We start with 7 crystals that contain strontium. Their bulk modulus and formation energy were calculated with MACE-MPA-0 in MACE 0.3.16, and the table shows the results. Not every crystal in this list is necessarily one that can be made. Calculations of this kind cannot settle that question, and some of the crystals exist only on paper.

```
crystal               bulk modulus (GPa)  formation energy (eV/atom)
Sr2LaTaP4 (C2/m)                   65.20                      -1.027
Sr3HfSn2O9 (P4/mmm)               146.52                      -2.736
BaSrScNbO6 (P4/nmm)               144.29                      -3.173
NaSr2BrO6 (Fm-3m)                  92.45                      -1.543
SrHgPCl (Pmm2)                     22.26                      -1.018
SrLi2TaNbO7 (P4/nmm)              119.91                      -2.864
BaSrBi5Sb (P4/mmm)                 42.62                      -0.465
```

The formation energy runs against the bulk modulus here. In most pairs of crystals, the one with the higher bulk modulus has the lower formation energy. Look at Sr3HfSn2O9 and BaSrScNbO6 to see that the rule is not strict: Sr3HfSn2O9 has a higher bulk modulus (146.52 GPa against 144.29 GPa), but a higher formation energy (-2.736 eV/atom against -3.173 eV/atom). At one end of the range is Sr3HfSn2O9, whose bulk modulus is highest in the table at 146.52 GPa, and at the other end is SrHgPCl, whose bulk modulus is lowest, at 22.26 GPa.